All mean nearest-neighbour distance, band gap, surface energy and ionisation energy values for the 12 films that contain indium below were calculated in the unnamed code at the r2SCAN level.

```
crystal           crystal structure    film  mean nearest-neighbour distance (Å)  band gap (eV)  surface energy (J/m²)  ionisation energy (eV)
YSc3InN5(110)                  I4mm   6.9 Å                                2.221           1.23                  1.120                     3.6
Sc4InN5(110)                 I4/mmm   6.8 Å                                2.206           1.37                  1.260                     3.9
AlGaIn2Sb4(010)                  Cm   6.8 Å                                2.707           0.37                  0.530                     4.9
InN(10-10)                 wurtzite   9.3 Å                                2.096           0.48                  1.427                     5.2
InP(110)                zinc blende  16.9 Å                                2.540           1.34                  0.722                     5.4
Na2In3AgS6(010)                C2/m  11.3 Å                                2.540           2.28                  0.550                     5.5
In4AsP3(11-20)                 P3m1   6.3 Å                                2.542           1.50                  0.648                     5.6
AlGaIn2P4(010)                   Cm   8.1 Å                                2.390           1.67                  0.799                     5.6
MgHfIn2O6(11-20)              P-3m1   5.2 Å                                2.048           2.24                  1.099                     5.7
Al2In2PN3(010)                   Cm   3.5 Å                                1.912           2.33                  0.920                     5.9
AlGa4InN6(010)                   Cm   4.9 Å                                1.874           1.59                  1.944                     5.9
GaInO3(100)                    C2/m   6.4 Å                                1.908           2.59                  0.560                     7.0
```

The band gap ranges from 0.37 eV for AlGaIn2Sb4(010) up to 2.59 eV for GaInO3(100). There is a general tendency for the ionisation energy to be higher in crystals whose band gap is larger. This is not without exceptions. Na2In3AgS6(010), whose band gap of 2.28 eV is larger than that of AlGa4InN6(010) (1.59 eV), has an ionisation energy of 5.5 eV, which is lower than the 5.9 eV of AlGa4InN6(010). Another case of this kind is found in YSc3InN5(110) and AlGaIn2Sb4(010). At 1.23 eV, the band gap of YSc3InN5(110) is larger than the 0.37 eV of AlGaIn2Sb4(010), but the ionisation energy of YSc3InN5(110), 3.6 eV, is lower than the 4.9 eV of AlGaIn2Sb4(010).